Listed here are band gap and surface energy for 11 films with (11-20) faces. They were obtained from calculations with VASP at the PBE level.

```
crystal           crystal structure    film  band gap (eV)  surface energy (J/m²)
HfNbC2(11-20)                 P-6m2   8.0 Å          0.000                    3.3
ScAl2InN4(11-20)               R-3m   4.6 Å          0.000                    2.3
Ga3AlN4(11-20)                 P3m1   8.0 Å          1.776                    1.8
Ti2PN(11-20)                   R-3m   7.9 Å          0.000                    1.7
TiAl(11-20)                 WC type   7.2 Å          0.000                    1.5
CuAu(11-20)                 WC type   4.3 Å          0.000                    1.0
BaGaCu2(11-20)                 R-3m   6.5 Å          0.000                    0.7
Mg(11-20)                      R-3m   9.6 Å          0.000                    0.7
KBiO3(11-20)                   R-3c   9.1 Å          0.000                    0.7
MnCoS2(11-20)                  R-3m   5.3 Å          0.000                    0.6
AlH3(11-20)                    R-3c  11.2 Å          1.733                    0.6
```

For the 3 crystals in the table that contain nitrogen, the surface energy averages 1.9 J/m². The remaining crystals average 1.1 J/m². Sorting the crystals by surface energy gives no systematic ordering of the band gap.